# Data set of crystals of three elements: volume per atom, maximum zone-centre phonon frequency without LO shift, band gap and density

This table lists the volume per atom, maximum zone-centre phonon frequency without LO shift, band gap and density of 8 crystals of three elements. All values were calculated with GFN1-xTB in tblite 0.8.0.

| crystal | structure | volume per atom (Å³) | max. phonon at Γ, no LO shift (cm⁻¹) | band gap (eV) | density (g/cm³) |
|---|---|---|---|---|---|
| TaSi3Ge4 | P-4m2 | 22.52 | 346.1 | 0.00 | 5.12 |
| B3AsP2 | Pmm2 | 12.34 | 763.0 | 1.76 | 3.80 |
| B5P4N | Cm | 10.62 | 855.5 | 1.82 | 3.00 |
| TaW3S8 | P-6m2 | 16.99 | 447.6 | 0.00 | 8.05 |
| B6AsN5 | R32 | 10.17 | 1385.5 | 1.31 | 2.85 |
| B2PN | Cmm2 | 12.74 | 1183.5 | 0.82 | 2.17 |
| W2SeS3 | Pmm2 | 17.46 | 443.7 | 1.58 | 8.61 |
| CdAg6Cl8 | Fm-3m | 22.46 | 236.1 | 2.09 | 5.14 |

As a rule, the maximum zone-centre phonon frequency without LO shift is lower where the volume per atom is larger. This is a tendency, not a strict law. TaSi3Ge4 and CdAg6Cl8 are an example where the tendency fails: the volume per atom of TaSi3Ge4 is larger (22.52 Å³ against 22.46 Å³), and still its maximum zone-centre phonon frequency without LO shift, 346.1 cm⁻¹, is higher than the 236.1 cm⁻¹ found for CdAg6Cl8. The mean maximum zone-centre phonon frequency without LO shift is 1141.5 cm⁻¹ among the 3 crystals that contain nitrogen and 447.3 cm⁻¹ among the others.